# Calculated electron affinity, minimum direct gap and ionisation energy of sheets that contain selenium

I calculated the electron affinity, minimum direct gap and ionisation energy for 8 sheets that contain selenium with LDA, using GPAW, and list the results below. The crystal structures were relaxed beforehand with r2SCAN+D3(BJ).

| crystal | form | electron affinity (eV) | minimum direct gap (eV) | ionisation energy (eV) |
|---|---|---|---|---|
| Hf2Se3S | 2 layers | 5.4 | 0.55 | 5.863 |
| Bi2TeSe2 | parallel, Se over Te | 5.1 | 0.67 | 5.809 |
| Sb2TeSe2 | parallel, Se over Se | 4.7 | 0.80 | 5.332 |
| Zr2HfSe6 | 4 layers | 5.5 | 1.08 | 5.789 |
| MoTeSe | 3 layers | 4.2 | 1.12 | 5.123 |
| ZrHf2Se4S2 | 2 layers | 5.4 | 1.25 | 5.931 |
| Hf3SeS5 | 3 layers | 5.5 | 1.42 | 6.375 |
| TeSeO6 | 2 layers | 6.8 | 2.59 | 9.246 |

As a rule, a higher ionisation energy goes with a larger electron affinity in this table, with some exceptions. Hf2Se3S goes against this. Its ionisation energy is higher than that of Zr2HfSe6 (5.863 eV against 5.789 eV), yet its electron affinity is smaller (5.4 eV against 5.5 eV). At the top end of electron affinity is TeSeO6 with 6.8 eV. At the bottom end is MoTeSe with 4.2 eV.